# Point defects in crystals that contain caesium: gap between filled and empty levels and substitution energy

Listed here are 7 point defects in crystals that contain caesium, each with its gap between filled and empty levels and substitution energy as calculated in SIESTA at the PBEsol level.

```
crystal     crystal structure                      defect  gap between filled and empty levels (eV)  substitution energy (eV)
Cs2PtIBr3                Amm2  Te-doped, cell of 28 atoms                                       0.0                       2.2
Cs2SnI6                 Fm-3m  Ga-doped, cell of 36 atoms                                       0.0                       0.4
Cs2PtH6                 Fm-3m  Fe-doped, cell of 36 atoms                                       0.0                       3.4
CsMo3S3                P6_3/m  Sb-doped, cell of 28 atoms                                       0.1                       3.8
Cs2P3                    Fmmm   K-doped, cell of 30 atoms                                       0.6                       0.4
CsKHCl                   P4mm  Br-doped, cell of 32 atoms                                       3.0                       0.3
Cs2CdSe2O6               R-3m  Zn-doped, cell of 44 atoms                                       3.7                      −0.2
```

- The substitution energy ranges from −0.2 eV for Zn-doped Cs2CdSe2O6 up to 3.8 eV for Sb-doped CsMo3S3.
- The gap between filled and empty levels and the substitution energy broadly move in opposite directions here, with a larger gap between filled and empty levels typically paired with a lower substitution energy.
- Sb-doped CsMo3S3 and Te-doped Cs2PtIBr3 break the pattern: Sb-doped CsMo3S3 has the larger gap between filled and empty levels of the two (0.1 eV versus 0.0 eV), and still its substitution energy (3.8 eV) is higher than that of Te-doped Cs2PtIBr3 (2.2 eV).